### Distance to the site's neighbours, change in volume per atom and substitution energy across point defects in crystals that contain arsenic

We now look at 11 point defects in crystals that contain arsenic. Their distance to the site's neighbours, change in volume per atom and substitution energy, as given below, come from PBEsol calculations carried out in VASP 6.6.1.

\begin{tabular}{lrrrrr}
\hline
crystal & crystal structure & defect & mean distance to neighbours (Å) & change in volume (\%) & substitution energy (eV) \\
\hline
Li2Mg2BiAs & P-4m2 & Cu-doped, cell of 24 atoms & 2.975 & -2.87 & 1.581 \\
Li2Ga2InAs & P3m1 & Ge-doped, cell of 36 atoms & 2.726 & 0.10 & 0.228 \\
Ga2In4As5P & P3m1 & S-doped, cell of 36 atoms & 2.621 & 0.34 & -0.208 \\
Al2In3Sb3As2 & R3m & Zn-doped, cell of 30 atoms & 2.592 & -1.00 & 0.299 \\
KFe2As2 & I4/mmm & Pt-doped, cell of 25 atoms & 2.565 & 2.35 & -0.666 \\
Al2AsP & R3m & Se-doped, cell of 52 atoms & 2.523 & -0.28 & 0.032 \\
CdGeAsP & R3m & Si-doped, cell of 28 atoms & 2.474 & -1.04 & 0.872 \\
K2Be2AsP & P-6m2 & Te-doped, cell of 24 atoms & 2.368 & 2.61 & 0.573 \\
Na3AsSe3 & P2\_13 & S-doped, cell of 28 atoms & 2.268 & -0.93 & -0.170 \\
AlGa5As2N4 & P3m1 & O-doped, cell of 36 atoms & 2.085 & 0.64 & -1.234 \\
Sr2CuAsO6 & Fm-3m & In-doped, cell of 40 atoms & 2.062 & 3.13 & 2.268 \\
\hline
\end{tabular}

For the substitution energy, the two extremes are In-doped Sr2CuAsO6, at 2.268 eV, and O-doped AlGa5As2N4, at -1.234 eV. For this set of crystals, the substitution energy and the change in volume per atom vary without any clear link between them.

All defects considered here are neutral. Their energies are given for atoms exchanged with the pure elements.